Here are 11 crystals of space group R3m, each with its density, minimum direct gap and formation energy as calculated using LDA in VASP.

```
crystal,density (g/cm³),minimum direct gap (eV),formation energy (eV/atom)
YInCdO4,6.168,1.080,-2.3026
CaMgPt3O8,8.231,1.368,-1.6407
InAlN2,5.587,0.951,-0.8519
GaSe,5.283,0.772,-0.5433
Al4TeSe2S,3.598,1.244,-0.6180
ZrSi3O8,2.136,4.397,-3.1498
HfSi3O8,2.773,4.414,-3.1842
Ga7AsP6,4.449,1.295,-0.3965
Zn5Se2S3,4.860,1.453,-0.7880
K2TaNbO6,5.990,1.822,-3.0053
BeCd3Hg3S7,6.068,0.158,-0.4942
```

Of all the crystals here, Ga7AsP6 has the highest formation energy, at −0.3965 eV/atom, and HfSi3O8 the lowest formation energy, at −3.1842 eV/atom. On the whole, crystals with a larger minimum direct gap have a lower formation energy, though the rule is not strict. The comparison of Ga7AsP6 with InAlN2 goes against the trend. With 1.295 eV to 0.951 eV, Ga7AsP6 has the larger minimum direct gap, but with −0.3965 eV/atom to −0.8519 eV/atom, its formation energy is the higher of the two. Those 5 crystals that contain oxygen come out at −2.6565 eV/atom for the mean formation energy, and the remaining crystals at −0.6153 eV/atom.